### Calculated elastic constant C11 and lattice thermal conductivity at 300 K of crystals of three elements

Here I collect 12 crystals of three elements together with their elastic constant C11 and lattice thermal conductivity at 300 K. All values come from my own PET-OMAD-S calculations in UPET.

```
crystal       structure  C11 (GPa)  lattice thermal conductivity at 300 K (W/(m K))
NbRhGe     half-Heusler        271                                               32
ZrGeC2             P3m1        250                                               39
Ga2In5N7            R3m        226                                               44
ZrPtGe     half-Heusler        207                                               14
ScPdSb     half-Heusler        146                                               13
CdZnS2            P-4m2        106                                               16
Ga2In5As7           R3m         94                                               11
InAlSb2           P-4m2         85                                               13
ZnCdSe2            P3m1         79                                                4
TaCu3Se4          P-43m         73                                                4
Cd2HgTe3           P3m1         60                                                1
In2BiAs           I-42d         57                                                3
```

At one end of the range in lattice thermal conductivity at 300 K stands Ga2In5N7 with 44 W/(m K), at the other Cd2HgTe3 with 1 W/(m K). As a rough rule, the higher the lattice thermal conductivity at 300 K, the higher the elastic constant C11, with some exceptions.

Compare Ga2In5N7 and NbRhGe. The lattice thermal conductivity at 300 K is 44 W/(m K) for Ga2In5N7 and 32 W/(m K) for NbRhGe, the elastic constant C11 226 GPa and 271 GPa. Here the crystal with the higher lattice thermal conductivity at 300 K has the lower elastic constant C11, contrary to the trend. Among the 3 crystals that contain germanium, the lattice thermal conductivity at 300 K averages 28 W/(m K). Among the others it averages 12 W/(m K).